Computed values: band gaps of crystals that contain scandium

The table covers 11 crystals that contain scandium. Its columns give the band gaps, computed with LDA in GPAW. Before these calculations, each crystal structure had been relaxed with PBEsol. Mean atomic mass comes from the chemical formula alone. No calculation was needed for it.

| crystal | structure | band gap (eV) | mean atomic mass (u) |
|---|---|---|---|
| SrScFe4Ge4 | C2/m | 0.000 | 64.6 |
| MgSc4ZnSe8 | F-43m | 0.310 | 64.4 |
| LuScInN3 | I4mm | 0.342 | 62.8 |
| ScTaB2 | Pmn2_1 | 0.000 | 61.9 |
| LuScO3 | P3m1 | 3.480 | 53.6 |
| ScInN2 | Pmma | 0.987 | 46.9 |
| Sc2InN3 | Pmmm | 0.618 | 41.1 |
| ScGa3O6 | R3 | 3.311 | 35.0 |
| Sc2AlGa3N6 | P31m | 2.525 | 34.2 |
| ScAlGa2N4 | P-42m | 2.628 | 33.4 |
| NaScTi2O6 | Fm-3m | 1.164 | 26.0 |

Take the averages. The 3 crystals that contain gallium come to 2.821 eV in band gap, and the rest to 0.863 eV. Here band gap and mean atomic mass mostly move in opposite directions. A larger band gap usually comes with a lower mean atomic mass. LuScO3 and NaScTi2O6 break the pattern. With 3.480 eV against 1.164 eV, LuScO3 has the larger band gap. Its mean atomic mass of 53.6 u is higher than the 26.0 u of NaScTi2O6. Measured band gaps are usually larger than those calculated with LDA.